## Results for crystals of space group C2, minimum direct gaps

What follows is a table of minimum direct gaps for 14 crystals of space group C2, computed with HSE06 in VASP. The crystal structures had been relaxed with r2SCAN before these calculations. Mean atomic masses are taken from the formulas rather than calculated.

| crystal | mean atomic mass (u) | minimum direct gap (eV) |
|---|---|---|
| Y2ScIn3N6 | 54 | 2.4 |
| In5Sb2As3 | 104 | 0.3 |
| Zn4Hg2Te4SeS | 107 | 1.1 |
| Ge7Sn5 | 92 | 0.6 |
| YSc6GaN8 | 34 | 1.3 |
| AuSnAs | 130 | 0.9 |
| Ga2In3Sb5 | 109 | 0.4 |
| Na2Al2SeS3 | 34 | 4.5 |
| Sc2In2As3F3 | 60 | 1.0 |
| Y3Sc3Ta2O14 | 45 | 5.3 |
| HfWO5 | 63 | 3.8 |
| Ta2Pb3O8 | 85 | 4.3 |
| Na2BiSbO4 | 55 | 2.0 |
| In2CuAuTe2Se2 | 113 | 0.3 |

- Splitting the table, the 4 crystals that contain oxygen average 3.8 eV in minimum direct gap, and the others 1.3 eV.
- By and large, the mean atomic mass is lower for crystals whose minimum direct gap is larger.
- An exception shows up with Ta2Pb3O8, whose minimum direct gap of 4.3 eV is larger than that of YSc6GaN8 (1.3 eV). Its mean atomic mass, 85 u, is nonetheless higher than the 34 u of YSc6GaN8.
- Another case that goes against the trend is AuSnAs versus In5Sb2As3. AuSnAs has the larger minimum direct gap (0.9 eV against 0.3 eV), yet its mean atomic mass of 130 u is higher than the 104 u of In5Sb2As3.